Mean nearest-neighbour distance and surface energy in films with (110) faces

Below are mean nearest-neighbour distance and surface energy for 12 films with (110) faces. The values come from r2SCAN+rVV10 calculations run in the unnamed code.

```
crystal	crystal structure	film	mean nearest-neighbour distance (Å)	surface energy (J/m²)
PbS(110)	rock salt	10.4 Å	2.850	0.67
GaP(110)	zinc blende	3.9 Å	2.277	0.83
NiAsO4(110)	I4_1md	13.2 Å	1.803	1.06
LuVO4(110)	I4_1/amd	5.0 Å	1.786	1.10
MgSc(110)	CsCl type	15.1 Å	3.084	1.28
HfO2(110)	P4_2/mnm	10.4 Å	2.014	1.57
AlWO4(110)	C2/m	4.8 Å	1.829	1.71
NiCu2(110)	fluorite	5.6 Å	2.302	1.73
MgSiO3(110)	Cmcm	10.3 Å	1.798	1.87
Cu(110)	fcc	6.3 Å	2.444	2.11
NiSi(110)	Pnma	7.0 Å	2.196	2.36
BeNi(110)	CsCl type	7.3 Å	2.214	2.83
```

Across these crystals, surface energy does not follow mean nearest-neighbour distance in any clear way. The surface energy ranges from 0.67 J/m² for PbS(110) to 2.83 J/m² for BeNi(110). Nearly equal mean nearest-neighbour distance (2.277 Å for GaP(110), 2.302 Å for NiCu2(110)) comes here with clearly different surface energy, 0.83 J/m² against 1.73 J/m². Averaged over the 4 crystals that contain nickel, the surface energy comes to 2.00 J/m². Over the others it comes to 1.39 J/m².